This table covers 12 point defects in crystals that contain silicon. For each, it gives the distance to the site's neighbours, substitution energy and maximum gap near the Fermi level, calculated with r2SCAN in VASP 6.6.1.

| crystal | crystal structure | defect | mean distance to neighbours (Å) | substitution energy (eV) | max. gap near the Fermi level (eV) |
|---|---|---|---|---|---|
| RuSi | P2_13 | Ge-doped, cell of 32 atoms | 2.74 | 0.859 | 0.25 |
| Mg2Si | antifluorite | As-doped, cell of 24 atoms | 2.82 | −1.028 | 0.23 |
| Si2SnN4 | P2_1/m | B-doped, cell of 28 atoms | 1.63 | 3.400 | 2.33 |
| Si3Ge | P-6m2 | B-doped, cell of 32 atoms | 2.11 | 0.908 | 0.49 |
| Si7SnC8 | F-43m | Al-doped, cell of 32 atoms | 2.01 | 1.383 | 1.83 |
| Si7Sn | P-43m | P-doped, cell of 32 atoms | 2.36 | 0.463 | 0.27 |
| Si3SnC4 | P-43m | B-doped, cell of 32 atoms | 2.04 | 1.611 | 1.00 |
| SiO2 | P3_221 | N-doped, cell of 27 atoms | 1.71 | 5.226 | 3.88 |
| SiGe2 | I-4m2 | Bi-doped, cell of 30 atoms | 2.70 | 1.581 | 0.65 |
| SiC | P6_3mc | Al-doped, cell of 32 atoms | 1.97 | 1.685 | 2.44 |
| SiGe | I-4m2 | Al-doped, cell of 30 atoms | 2.45 | 0.613 | 0.65 |
| Li2SiO3 | Cmc2_1 | Ge-doped, cell of 36 atoms | 1.76 | 3.729 | 5.54 |

- The largest maximum gap near the Fermi level in the table belongs to Ge-doped Li2SiO3 (5.54 eV). The smallest maximum gap near the Fermi level belongs to As-doped Mg2Si (0.23 eV).
- In most cases, a higher substitution energy goes with a larger maximum gap near the Fermi level.
- B-doped Si3Ge and Al-doped SiGe go against this trend. The substitution energy of B-doped Si3Ge is higher (0.908 eV against 0.613 eV). Yet its maximum gap near the Fermi level is smaller: 0.49 eV against 0.65 eV.

The energies are for neutral defects. Atoms are taken from or given to the pure elements.